Shear modulus and bulk modulus of crystals that contain yttrium

Calculated values only: shear modulus and bulk modulus of 12 crystals that contain yttrium, obtained with the chgnet package at the CHGNet 0.3.0 level. Mean atomic masses come from the formulas, not from the calculations.

| crystal | structure | shear modulus (GPa) | bulk modulus (GPa) | mean atomic mass (u) |
|---|---|---|---|---|
| Y2AlN3 | Immm | 71.6 | 182.49 | 41.14 |
| Y3InN4 | Cmmm | 49.4 | 144.81 | 54.70 |
| Y2ZnNiO6 | R-3 | 45.5 | 158.92 | 39.79 |
| YP | rock salt | 24.3 | 88.76 | 59.94 |
| YBi | rock salt | 12.8 | 46.87 | 148.94 |
| YSb | rock salt | 10.9 | 52.87 | 105.33 |
| Y2C | R-3m | 10.2 | 39.36 | 63.27 |
| YZn | CsCl type | 10.2 | 54.08 | 77.14 |
| YMg | CsCl type | 8.9 | 47.23 | 56.61 |
| CsYWMoO8 | P3m1 | 8.0 | 14.47 | 52.47 |
| YAu | CsCl type | 7.6 | 76.86 | 142.94 |
| YIn3 | Cu3Au type | 5.1 | 48.23 | 108.34 |

Crystals with a higher shear modulus mostly have a higher bulk modulus as well, though not in every case. Compare YBi with YAu. The shear modulus of YBi is 12.8 GPa, that of YAu 7.6 GPa, and yet the bulk modulus of YBi (46.87 GPa) is lower than that of YAu (76.86 GPa). At 182.49 GPa, the bulk modulus of Y2AlN3 is the highest in the set, while CsYWMoO8 sits at the bottom with 14.47 GPa.